The table lists the effective hole mass, band gap and effective electron mass of 10 crystals of three elements, calculated with PBEsol in VASP 6.6.1.

```
crystal            hole mass (mₑ)  band gap (eV)  electron mass (mₑ)
Si2Ge3Sn (C222_1)           0.088            0.4                0.27
Ga3In5Se8 (C2)              0.262            0.4                0.29
Ca3Mn2O7 (Cmcm)             2.219            0.4                1.11
ZrHf3S8 (Amm2)              0.347            0.6                0.47
KBeSb (P6_3/mmc)            0.277            0.7                0.46
AuBS2 (I-42d)               0.598            1.5                0.23
Sc2In4O9 (Cm)               1.224            1.8                0.26
Sc5B2N7 (R3m)               4.615            1.8                1.98
K2TeCl6 (P2_1/c)            2.643            2.8                1.06
Li2Ta4O11 (R-3c)            1.262            3.5                1.34
```

There is a tendency for the effective electron mass to be larger when the effective hole mass is larger. The tendency does not hold for AuBS2 and Ga3In5Se8. Although AuBS2 has a larger effective hole mass (0.598 mₑ against 0.262 mₑ), its effective electron mass of 0.23 mₑ is smaller than the 0.29 mₑ of Ga3In5Se8. Sc5B2N7 has the largest effective electron mass in the table, 1.98 mₑ, and AuBS2 has the smallest effective electron mass, 0.23 mₑ.

Band gaps calculated with PBEsol are usually smaller than measured ones.